**Values of minimum direct gaps in crystals that contain chlorine**

Calculated minimum direct gaps (method PBEsol, code VASP 6.6.1) are tabulated for 12 crystals that contain chlorine. Mean atomic masses are taken from the chemical formula, not calculated.

| crystal | structure | minimum direct gap (eV) | mean atomic mass (u) |
|---|---|---|---|
| Tl2Ge2Br3Cl3 | P-4m2 | 0.2 | 90 |
| Cs2Sn2Br3Cl3 | P-4m2 | 0.4 | 85 |
| NaInICl | P4/mmm | 0.8 | 75 |
| AgBiSCl2 | Cmcm | 1.1 | 84 |
| Cs2Tl2BrCl5 | I4mm | 1.3 | 93 |
| CsSnI2Cl | Pmmm | 1.6 | 108 |
| Ag4Cl3F | P4/mmm | 1.9 | 70 |
| Cs2TeBr3Cl3 | R3m | 2.5 | 82 |
| BaCdC2S2N2Cl2 | Pm | 2.5 | 44 |
| AlCl2 | Pnna | 3.3 | 33 |
| NaCl | rock salt | 5.0 | 29 |
| Li6PClO5 | F-43m | 5.5 | 14 |

Li6PClO5 has the largest minimum direct gap in the table (5.5 eV), and Tl2Ge2Br3Cl3 has the smallest minimum direct gap (0.2 eV). Where the mean atomic mass is higher, the minimum direct gap is usually smaller. The trend does not hold for CsSnI2Cl compared with Cs2Sn2Br3Cl3. With a mean atomic mass of 108 u against 85 u, CsSnI2Cl still has the larger minimum direct gap, 1.6 eV against 0.4 eV. Of the entries, 4 contain bromine. Their mean minimum direct gap is 1.1 eV, compared with 2.7 eV for the remainder.